Listed here are 7 point defects in crystals that contain iridium together with their maximum atomic spin moment, density of states near the Fermi level and change in volume per atom, each calculated with PBE in VASP 6.6.1.

\begin{tabular}{lrrrrr}
\hline
crystal & crystal structure & defect & max. spin moment of an atom (μB) & DOS within 0.4 eV of the Fermi level (states/eV per atom) & change in volume (\%) \\
\hline
Ti3Ir & Pm-3n & Fe-doped, cell of 32 atoms & 0.3 & 1.374 & -0.578 \\
LaNiIrAs2 & P4/nmm & Co-doped, cell of 30 atoms & 1.0 & 0.575 & -0.042 \\
IrO2 & P4\_2/mnm & Fe-doped, cell of 24 atoms & 1.1 & 0.507 & -2.097 \\
Co3Ir & P6\_3/mmc & Pd-doped, cell of 24 atoms & 1.6 & 1.233 & 0.675 \\
IrRu3O8 & Cmmm & Cr-doped, cell of 24 atoms & 2.1 & 0.564 & -0.992 \\
Co8Ni3Ir3 & P3m1 & 12.5\% Fe & 2.6 & 1.233 & 0.555 \\
Ir & hcp & 4.17\% Mn & 2.9 & 1.216 & -0.626 \\
\hline
\end{tabular}

On the whole, the density of states near the Fermi level is higher where the change in volume per atom is larger, though the tendency is not strict. Pd-doped Co3Ir and Fe-doped Ti3Ir run against this tendency. Pd-doped Co3Ir has the larger change in volume per atom of the two (0.675 % against -0.578 %), yet its density of states near the Fermi level is lower (1.233 states/eV per atom against 1.374 states/eV per atom). The density of states near the Fermi level ranges from 0.507 states/eV per atom for Fe-doped IrO2 to 1.374 states/eV per atom for Fe-doped Ti3Ir.